For 13 crystals of three elements, the density of states near the Fermi level, degree of spin polarisation near the Fermi level and maximum atomic spin moment were calculated with r2SCAN in VASP and are given below. Before these calculations, all structures were relaxed with PBEsol. Unlike the other columns, the mean atomic mass does not come from the calculations but from the formula.

| crystal | structure | DOS within 0.2 eV of the Fermi level (states/eV per atom) | degree of spin polarisation (%) | mean atomic mass (u) | max. spin moment of an atom (μB) |
|---|---|---|---|---|---|
| ScCrH2 | Pmmm | 0.287 | 7.0 | 24.7 | 2.865 |
| MnMoB2 | I-4m2 | 0.329 | 21.3 | 43.1 | 2.192 |
| Ti2CrN3 | Immm | 0.346 | 13.8 | 31.6 | 2.519 |
| HfTiCu3 | P4mm | 0.350 | 7.8 | 83.4 | 0.341 |
| MnGaFe | P6_3/mmc | 0.386 | 2.0 | 60.2 | 3.411 |
| Fe2NiPt | Cmmm | 0.580 | 51.8 | 91.4 | 3.021 |
| FePd2Pt | F-43m | 0.591 | 29.7 | 115.9 | 3.467 |
| CsFe2As2 | I4/mmm | 0.593 | 33.4 | 78.9 | 1.402 |
| Mn2Co2N | P4/mmm | 0.624 | 10.2 | 48.3 | 3.114 |
| Mn3Ir3Sn2 | P4mm | 0.634 | 40.5 | 122.4 | 3.426 |
| AlFe2Ir | P4/mmm | 0.697 | 8.5 | 82.7 | 2.460 |
| Co2NiCu2 | P3m1 | 0.702 | 60.3 | 60.7 | 1.900 |
| Nd2NiSi3 | P-6m2 | 0.735 | 1.6 | 71.9 | 2.790 |

The maximum atomic spin moment ranges from 0.341 μB for HfTiCu3 to 3.467 μB for FePd2Pt. In this set, knowing the maximum atomic spin moment gives no useful indication of the mean atomic mass. The maximum atomic spin moment of MnGaFe (3.411 μB) is close to that of Mn3Ir3Sn2 (3.426 μB). Their mean atomic masses, 60.2 u and 122.4 u, are not.